Here we look at 7 point defects in crystals that contain nitrogen. Their maximum atomic spin moment and gap between filled and empty levels were calculated with PBE+D4 in CP2K 2026.2 and are given in the table. We took the crystal structures as relaxed beforehand with PBEsol.

| crystal | crystal structure | defect | max. spin moment of an atom (μB) | gap between filled and empty levels (eV) |
|---|---|---|---|---|
| MgSiN2 | I-42d | Si vacancy, cell of 31 atoms | 0.862 | 0.498 |
| AlN | wurtzite | C-doped, +0.75% biaxial strain in the (0001) plane, cell of 36 atoms | 0.577 | 0.341 |
| GaAlN2 | P3m1 | Al vacancy, cell of 35 atoms | 0.731 | 0.318 |
| Si3N4 | P31c | N vacancy (site 4 of 4), cell of 27 atoms | 0.270 | 0.000 |
| Si3C3N8 | Pm | N vacancy (site 4 of 8), cell of 41 atoms | 0.471 | 0.000 |
| ZnSiN2 | R3m | 7.14% C, −1.2% biaxial strain in the (0001) plane | 0.381 | 0.000 |
| Al2PN | P3m1 | P vacancy, cell of 35 atoms | 0.542 | 0.000 |

The maximum atomic spin moment and the gap between filled and empty levels mostly rise together here. Not every pair fits. The Al vacancy in GaAlN2 has a maximum atomic spin moment of 0.731 μB and C-doped AlN one of 0.577 μB, so the maximum atomic spin moment of the Al vacancy in GaAlN2 is larger, but the gap between filled and empty levels of the Al vacancy in GaAlN2 is smaller: 0.318 eV, compared with 0.341 eV for C-doped AlN. The Si vacancy in MgSiN2 has the largest maximum atomic spin moment here, 0.862 μB, while the N vacancy in Si3N4 has the smallest maximum atomic spin moment, 0.270 μB.